Calculations with r2SCAN+D3(BJ) in VASP 6.6.1 provided the maximum gap near the Fermi level, change in volume per atom and distance to the site's neighbours of 20 point defects in crystals that contain antimony, which are summarized in the table below.

| crystal | crystal structure | defect | max. gap near the Fermi level (eV) | change in volume (%) | mean distance to neighbours (Å) |
|---|---|---|---|---|---|
| Sb4Te5Se | P2/m | P-doped, cell of 40 atoms | 0.215 | −2.01 | 2.89 |
| Bi2Sb4Te9 | P-3m1 | 11.1% As | 0.254 | −4.61 | 2.93 |
| BiSbTe2Se | R3m | Cl-doped, cell of 30 atoms | 0.272 | 0.72 | 3.01 |
| Sb2Te3 | R-3m | Se-doped, cell of 35 atoms | 0.376 | −0.80 | 2.81 |
| Bi5SbTe5Se4 | P3m1 | 8.33% I | 0.403 | 2.03 | 3.22 |
| Bi3SbTe6 | R3m | 5.56% As | 0.404 | −2.13 | 2.82 |
| Bi2Sb2Te5Se | Cm | Sn-doped, cell of 30 atoms | 0.411 | −1.19 | 3.10 |
| Sb2Te2Se | R3m | Sn-doped, cell of 35 atoms | 0.430 | −0.50 | 3.01 |
| Sb2TeSe2 | R3m | 14.3% Bi | 0.449 | 0.21 | 2.99 |
| BiSbTe3 | R3m | 14.3% Pb | 0.495 | 0.01 | 3.21 |
| BiSbTe2S | R3m | Cd-doped, cell of 35 atoms | 0.621 | −1.06 | 2.91 |
| Sb4Se3S3 | Pm | 16.7% As | 0.716 | −0.41 | 2.69 |
| BiSbSe3 | Pnma | 12.5% Sn | 0.809 | −0.35 | 3.05 |
| B3SbAs2 | P3m1 | Te-doped, cell of 24 atoms | 0.831 | 2.37 | 2.26 |
| Na3Sb | P6_3/mmc | Cd-doped, cell of 24 atoms | 0.843 | 0.07 | 3.20 |
| Sb2Se3 | Pnma | 4.17% As | 0.882 | −0.43 | 2.70 |
| Sb2S3 | C2/m | As-doped, cell of 30 atoms | 1.176 | −2.47 | 2.68 |
| SbSeI | Pnma | 25% Te | 1.228 | −1.32 | 2.90 |
| SbI3 | R-3 | 25% Zn | 2.222 | −5.42 | 2.85 |
| SbBr3 | R-3 | Pb-doped, cell of 32 atoms | 2.720 | −3.52 | 3.02 |

No clear connection between the maximum gap near the Fermi level and the distance to the site's neighbours can be seen in these data.